# A comparison of lattice parameter a and density of states near the Fermi level for crystals of space group P4/mmm that contain sulfur

The 10 crystals of space group P4/mmm that contain sulfur in the table below are compared by their lattice parameter a and density of states near the Fermi level, which were computed with SIESTA at the AM05 level. The column for mean atomic mass follows from the formula alone and is therefore not a calculated result.

| crystal | mean atomic mass (u) | a (Å) | DOS within 0.2 eV of the Fermi level (states/eV per atom) |
|---|---|---|---|
| Na2Mg3P2S | 26.61 | 3.875 | 0.19 |
| ScP2S4I | 45.26 | 4.398 | 0.28 |
| LiInS | 51.27 | 3.539 | 0.33 |
| Ga2TeS | 74.78 | 3.938 | 0.35 |
| Al2TeS | 53.41 | 3.909 | 0.35 |
| Mg3Ag2P2S | 47.83 | 3.894 | 0.36 |
| LaTiSO2 | 50.17 | 3.964 | 0.37 |
| In2TeS | 97.32 | 4.208 | 0.38 |
| Mg3Cu2P2S | 36.75 | 3.750 | 0.41 |
| Pt2SeS | 125.30 | 3.622 | 0.49 |

The lattice parameter a ranges from 3.539 Å for LiInS, which has the smallest lattice parameter a, up to 4.398 Å for ScP2S4I, which has the largest lattice parameter a. Comparing the lattice parameter a with the density of states near the Fermi level, no clear relation between the two can be seen for these crystals.